Listed below are 16 crystals of three elements with their formation energy, maximum zone-centre phonon frequency without LO shift, minimum optical phonon frequency and volume per atom. All values were calculated with PET-MAD-S 1.6 in UPET.

| crystal | structure | formation energy (eV/atom) | max. phonon at Γ, no LO shift (cm⁻¹) | min. optical phonon at Γ (cm⁻¹) | volume per atom (Å³) |
|---|---|---|---|---|---|
| ZrCuH6 | R-3m | 0.057 | 1379.69 | −197.46 | 6.3 |
| SiGe2P4 | P2_1/m | 0.188 | 504.79 | −118.58 | 23.0 |
| Na6I3N | Fm-3m | −0.879 | 437.85 | −66.59 | 30.3 |
| GaAuS2 | I-42d | −0.459 | 352.59 | −51.35 | 21.1 |
| Pb4Se3S | Pmmm | −0.685 | 173.70 | −45.74 | 28.9 |
| Rb5AgSe3 | P-62m | −1.005 | 157.60 | 14.84 | 40.8 |
| Pd12Sn3Sb | Fmm2 | −0.466 | 194.61 | 44.10 | 16.1 |
| LaIr3Ge2 | P6/mmm | −0.724 | 248.69 | 45.67 | 17.8 |
| Al6AsP5 | P3m1 | −0.712 | 482.17 | 57.78 | 20.9 |
| Cu3SbS4 | I-42m | −0.334 | 316.69 | 74.39 | 19.4 |
| HfNb5N6 | P-6m2 | −1.437 | 681.33 | 76.77 | 10.8 |
| WMoC | P2_1/c | −0.103 | 686.56 | 96.28 | 12.4 |
| In4N3F3 | C2 | −1.089 | 655.22 | 101.66 | 14.0 |
| WMo2N3 | Cm | −0.446 | 612.78 | 102.23 | 10.0 |
| Sc3InN4 | P-6m2 | −1.574 | 591.89 | 138.44 | 13.7 |
| Nb4AsP3 | C2 | −1.022 | 367.70 | 139.39 | 16.4 |

The volume per atom ranges from 6.3 Å³ for ZrCuH6 to 40.8 Å³ for Rb5AgSe3. Where the maximum zone-centre phonon frequency without LO shift is higher, the volume per atom is mostly smaller. An exception is seen with SiGe2P4 and Pd12Sn3Sb: SiGe2P4 has the higher maximum zone-centre phonon frequency without LO shift (504.79 cm⁻¹ against 194.61 cm⁻¹), yet its volume per atom (23.0 Å³) is larger than that of Pd12Sn3Sb (16.1 Å³). Where a phonon frequency is listed as negative in the table, an imaginary frequency is meant. The structure in question is therefore not stable in this form.